Table of bulk modulus, Poisson's ratio and longitudinal speed of sound for crystals that contain magnesium

We calculate the bulk modulus, Poisson's ratio and longitudinal speed of sound of 6 crystals that contain magnesium with PET-OMat-S+D3(BJ) in UPET, and the table below gives the results.

| crystal | structure | bulk modulus (GPa) | Poisson's ratio | longitudinal speed of sound (km/s) |
|---|---|---|---|---|
| Mg3SiSn2N6 | P31m | 130.68 | 0.281 | 6.944 |
| Mg3P2 | P-3m1 | 68.07 | 0.289 | 6.864 |
| MgZn2Al3Sb3Te3 | Cm | 48.53 | 0.293 | 4.146 |
| MgAlSe2I | P2/m | 35.94 | 0.294 | 3.752 |
| MgCdSn2P4 | I-4 | 60.97 | 0.297 | 4.884 |
| Mg3Sb2 | P-3m1 | 48.52 | 0.325 | 4.223 |

Mg3SiSn2N6 has the highest bulk modulus in the table, 130.68 GPa, and MgAlSe2I has the lowest bulk modulus, 35.94 GPa. In most cases, a higher longitudinal speed of sound goes with a higher bulk modulus. Mg3Sb2 and MgZn2Al3Sb3Te3 go against this tendency. The longitudinal speed of sound of Mg3Sb2 is higher (4.223 km/s against 4.146 km/s), yet its bulk modulus is lower (48.52 GPa against 48.53 GPa). The longitudinal speed of sound of Mg3SiSn2N6 is 6.944 km/s and that of Mg3P2 is 6.864 km/s, almost the same, yet the bulk modulus differs clearly, 130.68 GPa against 68.07 GPa.